**Elastic constant C44 and longitudinal speed of sound for crystals of space group I-42d**

Below you will find 19 crystals of space group I-42d, each with its elastic constant C44 and longitudinal speed of sound. These numbers were calculated, not measured: the method is PET-MAD-S 1.6, and the program is UPET.

| crystal | C44 (GPa) | longitudinal speed of sound (km/s) |
|---|---|---|
| GeSiC2 | 213.28 | 9.4 |
| NaBO2 | 107.32 | 9.4 |
| Hf2SiN4 | 125.88 | 6.2 |
| CuSiP2 | 32.06 | 6.0 |
| GaCuS2 | 47.09 | 5.3 |
| LiGaS2 | 35.40 | 5.2 |
| NaSbN2 | 57.77 | 5.0 |
| ZnGeAs2 | 51.20 | 4.7 |
| YCuS2 | 10.26 | 4.5 |
| GaCuSe2 | 38.42 | 4.3 |
| ScAgS2 | 9.80 | 4.2 |
| Ga2GeTe | 39.06 | 4.2 |
| CaLa2Se4 | 25.59 | 4.1 |
| LiGaSe2 | 27.68 | 3.9 |
| CdPbP2 | 31.76 | 3.8 |
| GaCuTe2 | 33.45 | 3.8 |
| InAgS2 | 13.48 | 3.8 |
| ScCuTe2 | 12.14 | 3.4 |
| CdSnBi2 | 19.61 | 2.8 |

In the series GaCuS2 5.3 km/s, GaCuSe2 4.3 km/s, GaCuTe2 3.8 km/s, one element moves down its group step by step, and the longitudinal speed of sound decreases with each step. Crystals with a higher longitudinal speed of sound mostly have a higher elastic constant C44 as well. The trend is not followed by YCuS2 and GaCuTe2. The longitudinal speed of sound of YCuS2 is higher (4.5 km/s, against 3.8 km/s for GaCuTe2), while the elastic constant C44 of YCuS2, at 10.26 GPa, is lower than the 33.45 GPa of GaCuTe2.